Computed heat capacity at 300 K and elastic constant C12 of crystals of three elements

Below you find the heat capacity at 300 K and elastic constant C12 for 11 crystals of three elements. The numbers are calculated values. We used PET-OMAD-S in UPET.

<table>
<tr><th>crystal</th><th>isobaric heat capacity at 300 K (J/(K·mol of atoms))</th><th>C12 (GPa)</th></tr>
<tr><td>ZrHf3N4 (P4/mmm)</td><td>19.74</td><td>226.82</td></tr>
<tr><td>Al2PN (R-3m)</td><td>21.06</td><td>159.11</td></tr>
<tr><td>Y3GaN4 (P-4m2)</td><td>19.97</td><td>89.69</td></tr>
<tr><td>NaSbN2 (R-3m)</td><td>19.80</td><td>70.13</td></tr>
<tr><td>AlAgSe2 (I-42d)</td><td>23.29</td><td>54.96</td></tr>
<tr><td>NaLiS (half-Heusler)</td><td>24.10</td><td>29.65</td></tr>
<tr><td>SrAg2Ge2 (I4/mmm)</td><td>25.23</td><td>26.03</td></tr>
<tr><td>LiGaSe2 (I-42d)</td><td>22.94</td><td>24.48</td></tr>
<tr><td>LiInTe2 (I-42d)</td><td>23.66</td><td>21.09</td></tr>
<tr><td>In2SbAs (P-4m2)</td><td>24.06</td><td>19.84</td></tr>
<tr><td>KAu3Se2 (P-3m1)</td><td>24.93</td><td>17.95</td></tr>
</table>

The highest heat capacity at 300 K belongs to SrAg2Ge2 (25.23 J/(K·mol of atoms)). The lowest heat capacity at 300 K belongs to ZrHf3N4 (19.74 J/(K·mol of atoms)). Compare the elastic constant C12 with the heat capacity at 300 K. On the whole, a higher elastic constant C12 comes with a lower heat capacity at 300 K. Take SrAg2Ge2 and In2SbAs. The elastic constant C12 of SrAg2Ge2 is higher, 26.03 GPa against 19.84 GPa. But its heat capacity at 300 K is higher, 25.23 J/(K·mol of atoms) against 24.06 J/(K·mol of atoms).